The effective hole mass and isotopically pure lattice thermal conductivity at 300 K of crystals of three elements

The table below lists the effective hole mass and isotopically pure lattice thermal conductivity at 300 K of 7 crystals of three elements, all of which I calculated with PBEsol in VASP.

| crystal | hole mass (mₑ) | lattice thermal conductivity at 300 K, single isotopes (W/(m K)) |
|---|---|---|
| Al5GaSb6 (P3m1) | 0.158 | 30.8 |
| ZnHgS2 (P6_3mc) | 0.163 | 2.2 |
| CaMg2N2 (P-3m1) | 0.456 | 13.7 |
| TiSiC2 (R3m) | 1.370 | 119.3 |
| GeSn3O8 (Pmmm) | 1.506 | 19.0 |
| LaLuO3 (P-6m2) | 1.743 | 11.2 |
| SrBe2N2 (I4/mcm) | 2.535 | 14.1 |

I found the highest isotopically pure lattice thermal conductivity at 300 K for TiSiC2, at 119.3 W/(m K), while the lowest belongs to ZnHgS2, at 2.2 W/(m K). The effective hole mass and the isotopically pure lattice thermal conductivity at 300 K do not seem to be related in any clear way here.